### Computed change in volume per atom and distance to the site's neighbours for point defects in crystals that contain zinc

This section records the change in volume per atom and distance to the site's neighbours calculated for 14 point defects in crystals that contain zinc. All values came from PET-OMat-S+D3(BJ) calculations carried out in UPET 0.3.1.

| crystal | crystal structure | defect | change in volume (%) | mean distance to neighbours (Å) |
|---|---|---|---|---|
| ZnSe2 | Pa-3 | As-doped, cell of 24 atoms | −0.189 | 2.50 |
| Zn4SeS3 | Pm | 25% In | 10.354 | 2.65 |
| ZnS | zinc blende | 25% Ag | 3.577 | 2.45 |
| ZnTe | wurtzite | Mg-doped, +0.8% biaxial strain in the (0001) plane, cell of 36 atoms | 0.402 | 2.77 |
| Zn5CdO6 | P3m1 | 16.7% P | 7.841 | 2.34 |
| Ba3ZnN2O | P4/mmm | As-doped, cell of 28 atoms | 4.939 | 2.20 |
| Zn2Sn2SbAs3 | C2 | Cd-doped, cell of 32 atoms | 1.421 | 2.65 |
| Zn4Cd4Te7Se | Pm | 12.5% Al | 0.542 | 2.66 |
| ZnSnP2 | I-42d | Nb-doped, cell of 32 atoms | −0.550 | 2.42 |
| MgZn2O3 | Cmc2_1 | 5.56% N | 0.384 | 1.97 |
| Zn5CdS6 | P3m1 | In-doped, cell of 36 atoms | 1.792 | 2.50 |
| ZnHg4Se5 | R3m | 25% Ga | −2.211 | 2.53 |
| ZnIn2Te4 | I-4 | Sn-doped, −1.6% biaxial strain in the (001) plane, cell of 35 atoms | 0.058 | 2.83 |
| MgZnO2 | P3m1 | 5.56% N | 0.245 | 1.97 |

The largest change in volume per atom in the table was that of Zn4SeS3 with 25% In (10.354 %), and the smallest was that of ZnHg4Se5 with 25% Ga (−2.211 %). No clear relation between the change in volume per atom and the distance to the site's neighbours was apparent in this table. A mean change in volume per atom of 5.241 % was found for the 3 crystals that contain sulfur, against 1.171 % for the rest.